# Calculated minimum direct gaps of crystals that contain oxygen

The table lists the minimum direct gaps of 17 crystals that contain oxygen, calculated with WC in GPAW. Prior to these calculations, all structures were relaxed with PBE. Unlike the other columns, the mean atomic mass is determined by the composition alone and does not come from the calculations.

| crystal | structure | mean atomic mass (u) | minimum direct gap (eV) |
|---|---|---|---|
| Rh2O3 | R-3c | 50.76 | 0.780 |
| HfWO5 | Pc | 63.19 | 1.028 |
| NaNbO3 | P4/mbm | 32.78 | 1.864 |
| CeO2 | fluorite | 57.37 | 1.946 |
| Nb2O5 | Pmm2 | 37.97 | 2.075 |
| TaNO | P2_1/c | 70.32 | 2.094 |
| NbAlO4 | P-4m2 | 30.65 | 2.162 |
| KNbO3 | P4mm | 36.00 | 2.406 |
| SiGeSnO6 | P2 | 35.05 | 2.751 |
| NaNbO3 | R3c | 32.78 | 2.785 |
| SiGeO4 | P2/c | 27.45 | 2.839 |
| TiZnBi2O6 | Amm2 | 62.72 | 2.877 |
| LuNbO4 | P2_1 | 55.31 | 2.920 |
| KNbO3 | R3m | 36.00 | 3.310 |
| Si3GeO8 | C2/m | 23.74 | 3.496 |
| NaLiNb2O6 | R3 | 31.17 | 3.990 |
| LaLuO3 | P3m1 | 72.38 | 4.248 |

Among the listed crystals, the minimum direct gap of LaLuO3 is largest and that of Rh2O3 is smallest, with 4.248 eV and 0.780 eV respectively. Within this set of crystals, the mean atomic mass cannot be inferred from the minimum direct gap, since no clear connection between the two is present. The minimum direct gap of SiGeO4 is 2.839 eV and that of TiZnBi2O6 is 2.877 eV, so the two are close in this respect. Their mean atomic mass, however, is 27.45 u and 62.72 u respectively.